This table holds lattice parameter c and lattice parameter b of 8 crystals of space group C2/m that contain nitrogen, all worked out by calculation in SIESTA 5.4.2 with optB88-vdW.

| crystal | c (Å) | b (Å) |
|---|---|---|
| TaNb4N5 | 7.767 | 3.0887 |
| AlGaInN3 | 5.388 | 3.0940 |
| YAlGaN3 | 5.376 | 3.1911 |
| Hf3Nb3C2N4 | 5.541 | 3.1947 |
| ZrSnN2Cl2 | 6.452 | 3.5578 |
| Zr5TiN6 | 6.447 | 4.5641 |
| Zr5VN6 | 6.432 | 4.5652 |
| Zr5WN6 | 6.450 | 4.5672 |

At the top of the range in lattice parameter b stands Zr5WN6, with 4.5672 Å. At the bottom stands TaNb4N5, with 3.0887 Å. Knowing the lattice parameter c of a crystal in this table says little about its lattice parameter b. Among the crystals, the 4 that contain zirconium average 4.3136 Å in lattice parameter b. The others average 3.1421 Å. ZrSnN2Cl2 (6.452 Å) and Zr5VN6 (6.432 Å) are close in lattice parameter c, yet their lattice parameter b values, 3.5578 Å and 4.5652 Å, differ clearly.